The table below lists the maximum zone-centre phonon frequency without LO shift and shear modulus of 6 crystals that contain bismuth, all calculated with PBEsol in VASP.

| crystal | structure | max. phonon at Γ, no LO shift (cm⁻¹) | shear modulus (GPa) |
|---|---|---|---|
| BiSb3Te4Se2 | Cm | 174.02 | 21 |
| Y2CoAgBi2 | R3m | 189.57 | 41 |
| InNi3Bi | P-6m2 | 253.48 | 44 |
| Bi4Te2Se | R-3m | 138.89 | 23 |
| GaWBiO6 | P312 | 776.70 | 62 |
| Ba2YBiO6 | Fm-3m | 713.38 | 73 |

A quick scan shows that the shear modulus ranges from 21 GPa for BiSb3Te4Se2 up to 73 GPa for Ba2YBiO6. One trend stands out: when the maximum zone-centre phonon frequency without LO shift is higher, the shear modulus is in most cases higher too. Looking closely, BiSb3Te4Se2 and Bi4Te2Se do not fit the pattern. The maximum zone-centre phonon frequency without LO shift is 174.02 cm⁻¹ for BiSb3Te4Se2 and 138.89 cm⁻¹ for Bi4Te2Se, while the shear modulus is 21 GPa for BiSb3Te4Se2 and 23 GPa for Bi4Te2Se, so the shear modulus of BiSb3Te4Se2 is lower.